## Gallium-doped crystals: change in volume per atom, maximum gap near the Fermi level, distance to the site's neighbours and substitution energy

Each of the 7 gallium-doped crystals in the table has its change in volume per atom, maximum gap near the Fermi level, distance to the site's neighbours and substitution energy listed, as calculated with r2SCAN in the unnamed code.

```
crystal      crystal structure                      defect  change in volume (%)  max. gap near the Fermi level (eV)  mean distance to neighbours (Å)  substitution energy (eV)
BaGeB2O6                   R-3  Ga-doped, cell of 70 atoms                  0.35                               4.768                           1.9615                      1.60
Sr2NbAlO6                Fm-3m  Ga-doped, cell of 40 atoms                  1.00                               3.559                           1.9542                      3.28
In2O3                     R-3c  Ga-doped, cell of 30 atoms                 -2.18                               1.854                           2.0481                     -0.24
Zn4BeTe2Se3               Imm2  Ga-doped, cell of 30 atoms                  1.35                               1.270                           2.6510                      1.54
MgZn5Te3S3                  Pm  Ga-doped, cell of 24 atoms                  1.55                               1.113                           2.5981                      1.49
SiGe                      P2_1  Ga-doped, cell of 32 atoms                  0.44                               0.544                           2.4161                      0.32
In2CS                      R3m  Ga-doped, cell of 52 atoms                 -0.84                               0.420                           1.9432                     -0.41
```

For the maximum gap near the Fermi level, the two ends of the table are Ga-doped In2CS at 0.420 eV and Ga-doped BaGeB2O6 at 4.768 eV. In most pairs, the crystal with the larger maximum gap near the Fermi level also has the higher substitution energy.

An exception appears with Ga-doped In2O3 (maximum gap near the Fermi level 1.854 eV, substitution energy -0.24 eV) and Ga-doped MgZn5Te3S3 (maximum gap near the Fermi level 1.113 eV, substitution energy 1.49 eV): the crystal with the larger maximum gap near the Fermi level, Ga-doped In2O3, has the lower substitution energy. Of the crystals in the table, 3 contain oxygen. Their mean maximum gap near the Fermi level is 3.394 eV, and that of the others is 0.837 eV.

We treat the defects as neutral, with energies for atoms exchanged with the pure elements.